Outward shift of the neighbours and defect formation energy of point defects in crystals that contain gallium

We calculated outward shift of the neighbours and defect formation energy for 12 point defects in crystals that contain gallium with PET-OMat-S+D3(BJ). UPET was used for all runs. The results are listed below.

```
crystal	crystal structure	defect	mean outward shift of neighbours (Å)	defect formation energy (eV)
GaAlSb2	P3m1	Ga-on-Al antisite (site 3 of 3), cell of 36 atoms	-0.006	-0.06
Sr3GaN3	P6_3/m	Sr vacancy, cell of 27 atoms	0.087	5.17
GaIn3Se2S2	R3m	In-on-Ga antisite, +2.4% biaxial strain in the (0001) plane, cell of 32 atoms	0.137	-0.18
GaIn2P3	Imm2	In-on-Ga antisite, cell of 30 atoms	0.148	0.44
Ga2In2TeSe3	P3m1	Se-on-Te antisite, cell of 32 atoms	-0.035	-0.67
V3Ga3N8	Pm	V vacancy (site 1 of 3), cell of 27 atoms	0.414	7.81
GaP	zinc blende	Ga vacancy, cell of 31 atoms	-0.240	4.38
GaInS2	P-6m2	In-on-Ga antisite, cell of 32 atoms	0.135	0.22
Ga4TeSeS2	P3m1	Te-on-S antisite (site 1 of 2), cell of 32 atoms	0.100	0.80
GaInSb2	P-4m2	Sb vacancy (next to 4 In), cell of 23 atoms	-0.301	1.70
AlGa2In2P5	R3m	Al-on-P antisite (next to 4 In), cell of 30 atoms	0.079	2.56
Ga3In5Se5S3	Cm	Se-on-In antisite (site 5 of 5), cell of 32 atoms	0.130	2.10
```

The highest defect formation energy is found for the V vacancy in V3Ga3N8, with 7.81 eV. The lowest is found for the Se-on-Te antisite in Ga2In2TeSe3, with -0.67 eV. For these crystals, the defect formation energy and the outward shift of the neighbours appear unrelated. Averaged over the 7 crystals that contain indium, the defect formation energy is 0.88 eV. Over the remaining crystals it is 3.62 eV. All defects are neutral, and their energies refer to atoms exchanged with the pure elements.